Calculations with PBEsol in VASP 6.6.1 gave the change in volume per atom and distance to the site's neighbours of 10 tin-doped crystals that contain phosphorus. The table shows the results.

\begin{tabular}{lrrrr}
\hline
crystal & crystal structure & defect & change in volume (\%) & mean distance to neighbours (Å) \\
\hline
Al3AsPN & Imm2 & Sn-doped, cell of 30 atoms & 1.89 & 2.505 \\
Al4In4AsP7 & P2 & Sn-doped, cell of 32 atoms & 2.08 & 2.676 \\
Al4Ga2As3P3 & Pm & Sn-doped, cell of 24 atoms & 2.09 & 2.581 \\
Ga6SbAs3P2 & P3m1 & Sn-doped, cell of 36 atoms & 1.77 & 2.628 \\
In5As4P & R3m & Sn-doped, cell of 30 atoms & 0.79 & 2.661 \\
AlGa2SbP2 & P3m1 & Sn-doped, cell of 24 atoms & 2.53 & 2.553 \\
In2AsP & R3m & Sn-doped, cell of 28 atoms & 0.98 & 2.606 \\
AlIn4As3P2 & R3m & Sn-doped, cell of 30 atoms & 1.13 & 2.644 \\
AlTlAsP & P3m1 & Sn-doped, cell of 36 atoms & -0.13 & 2.580 \\
In4AsP3 & P-43m & Sn-doped, cell of 32 atoms & 1.37 & 2.714 \\
\hline
\end{tabular}

The distance to the site's neighbours ranges from 2.505 Å for Sn-doped Al3AsPN to 2.714 Å for Sn-doped In4AsP3. Knowing the change in volume per atom of a crystal here says little about its distance to the site's neighbours. Among these crystals, 5 contain indium. Their mean distance to the site's neighbours is 2.660 Å. For the rest it is 2.569 Å.